### Computed distance to the site's neighbours and change in volume per atom of point defects in crystals that contain indium

This table holds the distance to the site's neighbours and change in volume per atom that I calculated for 15 point defects in crystals that contain indium. The calculations were done with PET-OMAD-S in UPET.

```
crystal     crystal structure                                             defect  mean distance to neighbours (Å)  change in volume (%)
In4SbAs2N                Pmm2                                              25% C                            2.191                 -6.68
In2Au            antifluorite                         Ag-doped, cell of 24 atoms                            2.857                 -1.09
Al3InSb4                P-43m                                           6.25% Ge                            2.504                 -1.06
GaInSb2                 P-4m2                                           12.5% Ge                            2.686                 -0.94
InBi                   P4/nmm  6.25% Sn, +0.5% biaxial strain in the (001) plane                            3.160                 -0.72
In4As3P                  Pmm2                          S-doped, cell of 32 atoms                            2.649                 -0.29
GaIn4As5                  R3m                         Cd-doped, cell of 30 atoms                            2.605                 -0.23
Al2Ga3InN6                 Cm                                           16.7% Ge                            1.901                 -0.01
GaInN2                   P3m1                                            5.56% O                            2.125                  0.06
La2Al3In                 Pmm2                                           4.17% Zn                            2.685                  0.10
Ga2InSb3                 P3m1                         Sn-doped, cell of 24 atoms                            2.804                  0.21
LiInO2               I4_1/amd                                             25% Mg                            2.129                  1.29
In2SbP                    R3m                                              25% S                            2.715                  1.56
In2Pt            antifluorite                                           6.25% Sn                            2.956                  1.59
GaInAs2                   R3m                         Pb-doped, cell of 28 atoms                            2.770                  2.59
```

The largest distance to the site's neighbours in the table belongs to InBi with 6.25% Sn (3.160 Å), the smallest to Al2Ga3InN6 with 16.7% Ge (1.901 Å). Comparing the change in volume per atom with the distance to the site's neighbours, I find no consistent pattern. The 3 crystals that contain nitrogen have a mean distance to the site's neighbours of 2.072 Å. The others have a mean of 2.710 Å.